# Table of distance to the site's neighbours and change in volume per atom for carbon-doped crystals

The table below lists the distance to the site's neighbours and change in volume per atom of 6 carbon-doped crystals, calculated with SevenNet-0+D3(BJ) in SevenNet.

```
crystal  crystal structure                                                              defect  mean distance to neighbours (Å)  change in volume (%)
HfSiO4            I4_1/amd                                           C-doped, cell of 36 atoms                            1.826                   1.2
Si2GeN4                 Pm                                           C-doped, cell of 28 atoms                            1.785                   1.1
Al5GaN6               P31m                                           C-doped, cell of 36 atoms                            1.932                   0.8
Sn3N4                 P31c                                           C-doped, cell of 28 atoms                            2.109                   0.7
AlN               P6_3/mmc                                           C-doped, cell of 48 atoms                            1.967                   0.3
VF2               P4_2/mnm  C-doped, +0.5% biaxial strain in the (001) plane, cell of 24 atoms                            1.995                  -1.1
```

The change in volume per atom and the distance to the site's neighbours broadly move in opposite directions: crystals with a larger change in volume per atom mostly show a smaller distance to the site's neighbours. The tendency does not hold for C-doped HfSiO4 and C-doped Si2GeN4. The change in volume per atom is 1.2 % for C-doped HfSiO4 and 1.1 % for C-doped Si2GeN4, while the distance to the site's neighbours is 1.826 Å and 1.785 Å respectively, so the distance to the site's neighbours of C-doped HfSiO4 is larger. The change in volume per atom ranges from -1.1 % for C-doped VF2 to 1.2 % for C-doped HfSiO4.